We calculated the density and mean nearest-neighbour distance of 11 crystals that contain ruthenium with LDA in VASP, and the results are listed below. The mean atomic mass is included for reference and follows from the formula alone. As a rule, volumes from LDA are slightly smaller than measured, so the densities it gives are slightly higher than measured.

\begin{tabular}{lrrrr}
\hline
crystal & structure & density (g/cm³) & mean nearest-neighbour distance (Å) & mean atomic mass (u) \\
\hline
RhRu & P2/m & 12.9 & 2.630 & 102.0 \\
Ag3Ru7 & P-6m2 & 12.3 & 2.616 & 103.1 \\
NiAgRu2 & P4/mmm & 11.7 & 2.562 & 92.2 \\
RuSn2 & I4/mcm & 9.9 & 2.758 & 112.8 \\
LiRu6P4 & P-6m2 & 8.5 & 2.377 & 67.0 \\
Al3NiRu2 & Cmmm & 7.6 & 2.505 & 57.0 \\
Al2CoRu & P2\_1 & 7.1 & 2.387 & 53.5 \\
CeRu4P12 & Im-3 & 6.0 & 2.357 & 53.9 \\
LaRu4P12 & Im-3 & 5.9 & 2.342 & 53.8 \\
NiRu3Si8 & Cmmm & 5.7 & 2.354 & 48.9 \\
RuP4 & P-1 & 4.9 & 2.203 & 45.0 \\
\hline
\end{tabular}

The density ranges from 4.9 g/cm³ for RuP4 up to 12.9 g/cm³ for RhRu. The density and the mean atomic mass mostly go up together in this table: a higher density usually comes with a higher mean atomic mass.

Not all crystals follow this pattern. The density is higher for RhRu (12.9 g/cm³) than for RuSn2 (9.9 g/cm³), whereas the mean atomic mass of RhRu (102.0 u) is lower than that of RuSn2 (112.8 u). The heavier atoms of RuSn2 would suggest a higher density, yet it is less dense than RhRu. The explanation lies in the volume per atom: 18.895 Å³ for RuSn2 and 13.157 Å³ for RhRu. As density is mean atomic mass over volume per atom, the larger volume decides the outcome.